For 11 crystals that contain fluorine, we calculated the band gaps with BLYP in SIESTA, and the results are listed in the table. Before these calculations, the structures had been relaxed with PBEsol, which is not the method used for the values here. The mean atomic mass in the table is not a calculated result. It follows directly from the chemical formula.

\begin{tabular}{lrrr}
\hline
crystal & structure & mean atomic mass (u) & band gap (eV) \\
\hline
Na8Tl2Br2Cl3F5 & Pm & 47.7 & 1.383 \\
Na4TlBrF4 & R-3m & 45.2 & 0.623 \\
Na8Tl2Br2Cl7F & Pm & 51.0 & 3.124 \\
Y2PCl2F & Pmmm & 49.8 & 0.000 \\
Lu2Cl3F3 & P-6m2 & 64.2 & 4.250 \\
Sc2Cl3F3 & P-6m2 & 31.7 & 2.080 \\
Y2Cl3F3 & P-6m2 & 42.6 & 4.143 \\
Na8Tl2Br2ClF7 & Pm & 46.0 & 0.601 \\
KMnF3 & cubic perovskite & 30.2 & 2.634 \\
BaCdPF & P4/nmm & 74.9 & 1.157 \\
RhF3 & R-3c & 40.0 & 0.951 \\
\hline
\end{tabular}

Sorting the table by mean atomic mass does not put the band gap in any recognisable order. Of all the crystals listed, Lu2Cl3F3 has the largest band gap (4.250 eV) and Y2PCl2F the smallest (0.000 eV).